**Effective electron mass, band gap, elastic constant C12 and formation energy across crystals that contain selenium**

The table below lists effective electron mass, band gap, elastic constant C12 and formation energy for 9 crystals that contain selenium. All values were calculated with r2SCAN in the unnamed code.

```
crystal,electron mass (mₑ),band gap (eV),C12 (GPa),formation energy (eV/atom)
Mg5ZnSe6 (P4/mmm),0.367,1.063,33.0,-1.30
Mg3Te2Se (P3m1),0.225,2.522,30.0,-1.17
MgZnSe2 (P3m1),0.162,2.243,43.6,-1.14
MgCd5Se3S3 (P3m1),0.144,1.226,44.1,-0.91
Zn4TeSe3 (P3m1),0.126,1.040,44.2,-0.75
ZnCdHgSe3 (P3m1),0.050,0.406,39.6,-0.59
NaAsSe2 (R-3m),0.167,0.995,22.6,-0.58
Ga2CuPSe2 (I-4m2),0.094,0.563,32.1,-0.55
LiInCo4Se8 (F-43m),0.334,0.524,61.8,-0.50
```

LiInCo4Se8 comes out with the highest elastic constant C12, 61.8 GPa. At the other end is NaAsSe2, with 22.6 GPa. I see no clear relation between formation energy and elastic constant C12 in this table.